**Crystals that contain potassium and their calculated mean nearest-neighbour distance and band gap**

We used Quantum ESPRESSO with PBE+D3(BJ) to calculate the mean nearest-neighbour distance and band gap of 16 crystals that contain potassium, and the table summarizes what came out.

| crystal | structure | mean nearest-neighbour distance (Å) | band gap (eV) |
|---|---|---|---|
| K2MgF4 | I4/mmm | 2.1788 | 6.623 |
| KCl | rock salt | 3.1219 | 5.272 |
| KClO3 | R3m | 1.7791 | 5.026 |
| KI | rock salt | 3.5017 | 4.026 |
| KNaZn2F6 | Fm-3m | 2.1972 | 3.527 |
| K2S | antifluorite | 3.1751 | 2.456 |
| KAgBr2 | P-3m1 | 2.9895 | 2.292 |
| KS3Cl | R3m | 2.4507 | 1.339 |
| K4SrSe2F2 | P4/mmm | 2.7592 | 1.215 |
| KBiO2 | P4mm | 2.3337 | 0.785 |
| KSe3Cl | R3m | 2.6341 | 0.678 |
| K5PH2 | P4/mmm | 2.7502 | 0.621 |
| K2Be2SbAs | P-6m2 | 2.6946 | 0.498 |
| K3Bi | Fm-3m | 3.6640 | 0.396 |
| KNaHgTe2 | P-4m2 | 3.0754 | 0.000 |
| KHg3O2 | Pmma | 2.3752 | 0.000 |

A similar mean nearest-neighbour distance, 3.1219 Å for KCl and 3.0754 Å for KNaHgTe2, does not mean a similar band gap here: the values are 5.272 eV and 0.000 eV. Within this table, the mean nearest-neighbour distance and the band gap show no clear relation to each other. The 3 crystals that contain fluorine have a mean band gap of 3.788 eV, compared with 1.799 eV for the others.